### The volume per atom, net spin moment per atom and longitudinal speed of sound of crystals that contain manganese

Here we look at 7 crystals that contain manganese. For each one, the table gives the volume per atom, net spin moment per atom and longitudinal speed of sound, calculated with PBE using Quantum ESPRESSO 7.5.

\begin{tabular}{lrrrr}
\hline
crystal & structure & volume per atom (Å³) & net moment per atom (μB) & longitudinal speed of sound (km/s) \\
\hline
MnPtSb & half-Heusler & 20.16 & 1.349 & 3.82 \\
CsMnF3 & cubic perovskite & 16.86 & 1.000 & 4.45 \\
MnTlF3 & cubic perovskite & 15.91 & 1.000 & 3.82 \\
RbMnF3 & cubic perovskite & 15.90 & 1.000 & 4.87 \\
NaMnF3 & cubic perovskite & 14.73 & 1.000 & 5.51 \\
TiMnCo2 & Heusler & 12.45 & 1.238 & 6.14 \\
SrMnO3 & cubic perovskite & 11.34 & 0.601 & 7.31 \\
\hline
\end{tabular}

Crystals with a higher longitudinal speed of sound mostly have a smaller volume per atom. The trend is not followed by CsMnF3 and MnTlF3. The longitudinal speed of sound of CsMnF3 is higher (4.45 km/s, against 3.82 km/s for MnTlF3), while the volume per atom of CsMnF3, at 16.86 Å³, is larger than the 15.91 Å³ of MnTlF3. If you take only the 4 crystals that contain fluorine, their longitudinal speed of sound averages 4.66 km/s, compared with 5.76 km/s for the rest.